## Effective hole mass, effective electron mass and band gap of crystals that contain indium

This table holds calculated values of the effective hole mass, effective electron mass and band gap for 8 crystals that contain indium. The calculations were done in SIESTA 5.4.2 at the revPBE level. Before these calculations, the structures were relaxed with a different method, PBEsol. The mean atomic mass follows from the formula and does not depend on the calculations.

| crystal | mean atomic mass (u) | hole mass (mₑ) | electron mass (mₑ) | band gap (eV) |
|---|---|---|---|---|
| Al2GaIn3As3P3 (Cm) | 65.49 | 0.2 | 0.09 | 1.3 |
| Ga4In2AsP5 (Cm) | 61.53 | 0.2 | 0.12 | 0.8 |
| AlGa4InN6 (Cm) | 42.06 | 0.5 | 0.17 | 1.7 |
| Zn3AlInO6 (R3m) | 39.45 | 0.8 | 0.19 | 0.6 |
| Ga4InBN6 (Cm) | 40.71 | 0.5 | 0.20 | 1.6 |
| YSc3InN5 (Cmcm) | 40.86 | 0.4 | 0.30 | 0.4 |
| ScAl4Ga2InO12 (P1) | 29.96 | 3.6 | 0.35 | 3.3 |
| Sc2GaIn2N5 (R3m) | 45.93 | 0.5 | 0.38 | 1.1 |

For the 3 crystals that contain scandium, the mean effective hole mass comes to 1.5 mₑ. The remaining crystals average 0.4 mₑ. Crystals with a higher mean atomic mass mostly have a smaller effective hole mass, although this is a tendency rather than a strict rule. Not every pair follows this. Although Sc2GaIn2N5 has a higher mean atomic mass than YSc3InN5 (45.93 u against 40.86 u), its effective hole mass is larger (0.5 mₑ against 0.4 mₑ).

Band gaps calculated with revPBE are usually smaller than measured ones. Whether every one of these crystals can be made is not something these calculations can answer. Some exist only as calculated structures.